## Computed lattice parameter a and density of selected crystals of space group I-43m that contain sulfur

This table contains 6 crystals of space group I-43m that contain sulfur together with their lattice parameter a and density, each calculated with PBEsol as implemented in VASP 6.6.1.

```
crystal       a (Å)  density (g/cm³)
Na3PS4       6.9176             2.29
Na3AsS4      6.9871             2.65
Na3SbS4      7.1012             2.96
TaTl3S4      7.5953             6.99
K3SbS4       7.6700             2.70
Cu12As4S13  10.0488             4.84
```

The highest density in the table is found for TaTl3S4, with 6.99 g/cm³. The lowest density is that of Na3PS4, with 2.29 g/cm³. Crystals with a larger lattice parameter a tend to have a higher density, although not without exception.

Compared with Na3SbS4, K3SbS4 has a larger lattice parameter a (7.6700 Å against 7.1012 Å) and nevertheless a lower density (2.70 g/cm³ against 2.96 g/cm³). Descending the group in the series Na3PS4 2.29 g/cm³, Na3AsS4 2.65 g/cm³, Na3SbS4 2.96 g/cm³ raises the density at every step.